## Layer spacing, electron affinity, minimum direct gap and mean nearest-neighbour distance in sheets that contain iodine

The table lists the layer spacing, electron affinity, minimum direct gap and mean nearest-neighbour distance of 9 sheets that contain iodine, calculated with PBE+D3(BJ) in VASP 6.6.1.

| crystal | form | layer spacing (Å) | electron affinity (eV) | minimum direct gap (eV) | mean nearest-neighbour distance (Å) |
|---|---|---|---|---|---|
| SnPbI6 | 2 layers | 6.6119 | 5.335 | 0.82 | 2.9455 |
| InAgI4 | 2 layers | 6.7441 | 4.946 | 0.74 | 2.9392 |
| CdI2 | parallel, I over Cd | 6.8826 | 4.040 | 2.40 | 3.0028 |
| BiI3 | 3 layers | 6.9015 | 3.941 | 2.43 | 3.0916 |
| PbI2 | 4 layers | 6.9929 | 3.848 | 2.28 | 3.2409 |
| YBiI6 | 2 layers | 6.8977 | 3.470 | 2.99 | 3.0329 |
| CdI2O6 | 2 layers | 8.6641 | 2.991 | 3.29 | 1.8994 |
| CuI | parallel, I over Cu | 7.1104 | 2.829 | 1.87 | 2.5932 |
| MgI2 | 3 layers | 6.8412 | 2.745 | 3.89 | 2.9125 |

The electron affinity ranges from 2.745 eV for MgI2 to 5.335 eV for SnPbI6. Most crystals with a larger minimum direct gap have a smaller electron affinity, with some exceptions. The trend does not always hold. BiI3 has a larger minimum direct gap than CuI (2.43 eV against 1.87 eV), yet its electron affinity is larger: 3.941 eV compared with 2.829 eV.